We calculated the maximum atomic spin moment and surface energy of 13 films that contain vanadium. The method was PBEsol, and the program was Quantum ESPRESSO 7.5. The results are in the table.

```json
[
  {"crystal": "VNiSi(110)", "crystal structure": "half-Heusler", "film": "9.6 Å", "max. spin moment of an atom (μB)": 0.00, "surface energy (J/m²)": 2.18},
  {"crystal": "VRh2Sn(100)", "crystal structure": "I4/mmm", "film": "4.0 Å", "max. spin moment of an atom (μB)": 0.00, "surface energy (J/m²)": 1.91},
  {"crystal": "VPtSi(10-10)", "crystal structure": "P6_3/mmc", "film": "14.6 Å", "max. spin moment of an atom (μB)": 0.01, "surface energy (J/m²)": 1.91},
  {"crystal": "Sc2V(11-20)", "crystal structure": "P-6m2", "film": "11.7 Å", "max. spin moment of an atom (μB)": 2.13, "surface energy (J/m²)": 1.58},
  {"crystal": "Zr2VN3(010)", "crystal structure": "Immm", "film": "6.7 Å", "max. spin moment of an atom (μB)": 0.38, "surface energy (J/m²)": 1.42},
  {"crystal": "Zr2VCN2(010)", "crystal structure": "Imm2", "film": "6.7 Å", "max. spin moment of an atom (μB)": 0.76, "surface energy (J/m²)": 1.37},
  {"crystal": "VGeO4(100)", "crystal structure": "Cmmm", "film": "9.5 Å", "max. spin moment of an atom (μB)": 0.74, "surface energy (J/m²)": 1.09},
  {"crystal": "NbVO4(100)", "crystal structure": "P-42_1m", "film": "7.0 Å", "max. spin moment of an atom (μB)": 1.00, "surface energy (J/m²)": 1.07},
  {"crystal": "HfVO4(100)", "crystal structure": "P-42_1m", "film": "9.3 Å", "max. spin moment of an atom (μB)": 1.04, "surface energy (J/m²)": 0.93},
  {"crystal": "VO2(100)", "crystal structure": "P4_2/mnm", "film": "6.8 Å", "max. spin moment of an atom (μB)": 1.06, "surface energy (J/m²)": 0.78},
  {"crystal": "VSe(11-20)", "crystal structure": "NiAs type", "film": "5.5 Å", "max. spin moment of an atom (μB)": 1.42, "surface energy (J/m²)": 0.77},
  {"crystal": "NbVSe4(100)", "crystal structure": "Cmmm", "film": "8.7 Å", "max. spin moment of an atom (μB)": 1.18, "surface energy (J/m²)": 0.37},
  {"crystal": "VCr2As2I2(001)", "crystal structure": "C2/m", "film": "12.2 Å", "max. spin moment of an atom (μB)": 2.97, "surface energy (J/m²)": 0.10}
]
```

Maximum atomic spin moment and surface energy tended to move in opposite directions. A larger maximum atomic spin moment usually came with a lower surface energy. An exception appeared with Sc2V(11-20). Its maximum atomic spin moment of 2.13 μB exceeded the 1.00 μB of NbVO4(100). Its surface energy of 1.58 J/m² was nonetheless higher than that of NbVO4(100), which was 1.07 J/m². The highest surface energy belonged to VNiSi(110). It came to 2.18 J/m². The lowest belonged to VCr2As2I2(001), at 0.10 J/m².